# Calculated density and volume per atom of crystals that contain gallium

Given below are density and volume per atom of 8 crystals that contain gallium, as calculated with AM05 using VASP 6.6.1. Mean atomic masses are taken from the formulas, not from the calculations.

| crystal | structure | mean atomic mass (u) | density (g/cm³) | volume per atom (Å³) |
|---|---|---|---|---|
| GaH2F | P4/mmm | 22.68 | 3.3 | 11.5 |
| GaAl3As4 | P-43m | 56.29 | 4.1 | 23.0 |
| ScGaB2N4 | Amm2 | 24.04 | 4.5 | 8.9 |
| AgGaS2 | I-42d | 60.43 | 4.8 | 21.1 |
| Sc3GaN4 | R-3m | 32.58 | 5.0 | 10.7 |
| AlGa2N3 | P3m1 | 34.74 | 5.2 | 11.1 |
| GaBAs2 | R3m | 57.59 | 5.3 | 18.0 |
| GaIn2As3 | Imm2 | 87.35 | 5.5 | 26.4 |

The largest volume per atom is found for GaIn2As3 (26.4 Å³), the smallest for ScGaB2N4 (8.9 Å³). Where the mean atomic mass is higher, the volume per atom is usually larger as well. Compare Sc3GaN4 (mean atomic mass 32.58 u, volume per atom 10.7 Å³) with GaH2F (mean atomic mass 22.68 u, volume per atom 11.5 Å³). Sc3GaN4 has the higher mean atomic mass, yet the smaller volume per atom.